# Table of minimum direct gap, formation energy, electronic permittivity and maximum zone-centre phonon frequency without LO shift for crystals of space group Cmmm

The following 7 crystals of space group Cmmm were calculated with PBEsol, using the unnamed code. For each crystal the table shows the minimum direct gap, formation energy, electronic permittivity and maximum zone-centre phonon frequency without LO shift.

```
crystal    minimum direct gap (eV)  formation energy (eV/atom)  electronic relative permittivity  max. phonon at Γ, no LO shift (cm⁻¹)
MgBeC4                        2.40                        0.68                               5.3                               1956.35
CaMgC4                        2.48                        0.30                               4.0                               1946.71
Ta2O5                         2.78                       -2.88                               5.4                                848.56
HfSiSn2O8                     2.17                       -2.35                               4.5                                795.51
Sc2InF9                       5.86                       -3.48                               2.2                                626.13
YSc2F9                        6.45                       -4.00                               2.2                                615.13
LaSc2F9                       6.19                       -3.94                               2.2                                602.96
```

Of all the crystals listed, MgBeC4 has the highest maximum zone-centre phonon frequency without LO shift, at 1956.35 cm⁻¹. The lowest value belongs to LaSc2F9, at 602.96 cm⁻¹. Crystals with a higher formation energy mostly have a higher maximum zone-centre phonon frequency without LO shift as well, though this is a tendency and not a strict rule. Compare HfSiSn2O8 with Ta2O5. Although HfSiSn2O8 has the higher formation energy (-2.35 eV/atom versus -2.88 eV/atom), its maximum zone-centre phonon frequency without LO shift of 795.51 cm⁻¹ is lower than the 848.56 cm⁻¹ of Ta2O5.